**Calculated gap between filled and empty levels and maximum atomic spin moment for point defects in crystals that contain sodium**

Here 20 point defects in crystals that contain sodium appear with their gap between filled and empty levels and maximum atomic spin moment, each computed with LAK using VASP. All structures were relaxed with r2SCAN before these calculations.

| crystal | crystal structure | defect | gap between filled and empty levels (eV) | max. spin moment of an atom (μB) |
|---|---|---|---|---|
| Na4HgP2 | R-3m | Ge-doped, cell of 28 atoms | 0.000 | 0.3 |
| NaCdP | P6_3mc | P interstitial, cell of 25 atoms | 0.000 | 0.2 |
| NaReO4 | I4_1/a | Na vacancy, cell of 23 atoms | 0.000 | 0.1 |
| NaSnP | P6_3mc | P interstitial, cell of 25 atoms | 0.000 | 0.2 |
| Na2WO4 | spinel | Ta-doped, cell of 28 atoms | 0.000 | 0.2 |
| NaSbO2 | C2/c | Sb vacancy, cell of 31 atoms | 0.000 | 0.1 |
| Na3ClO | Pm-3m | Pb-doped, cell of 40 atoms | 0.000 | 0.3 |
| K2NaAlF6 | Fm-3m | K vacancy, cell of 39 atoms | 0.000 | 0.0 |
| NaInSe2 | R-3m | Pb-doped, cell of 28 atoms | 0.114 | 0.1 |
| RbNaF2 | R-3m | F vacancy, cell of 27 atoms | 0.412 | 0.0 |
| NaScSe2O6 | Pnma | Hf-doped, cell of 40 atoms | 0.755 | 0.3 |
| KNa2BN2 | I4/mmm | Pb-doped, cell of 30 atoms | 0.761 | 0.4 |
| NaIO2F2 | Cmcm | Hg-doped, cell of 24 atoms | 0.841 | 0.5 |
| Na6AsPS8 | P-4 | As-on-S antisite (next to 1 P), cell of 32 atoms | 0.888 | 0.4 |
| NaHS | P2_1/m | H interstitial, cell of 37 atoms | 0.908 | 0.3 |
| Na2MoO4 | spinel | F-doped, cell of 28 atoms | 1.030 | 0.7 |
| NaCl | rock salt | Cl interstitial, cell of 33 atoms | 1.465 | 0.4 |
| NaMgBO3 | C2/c | Pb-doped, cell of 36 atoms | 1.499 | 0.3 |
| Na3SbO4 | P2/c | 12.5% N | 1.715 | 0.6 |
| NaIO4 | I4_1/a | N-doped, cell of 24 atoms | 1.758 | 0.6 |

A larger gap between filled and empty levels tends to go with a larger maximum atomic spin moment. Compare the F vacancy in RbNaF2 with Ge-doped Na4HgP2: the F vacancy in RbNaF2 has the larger gap between filled and empty levels (0.412 eV versus 0.000 eV) but the smaller maximum atomic spin moment (0.0 μB versus 0.3 μB).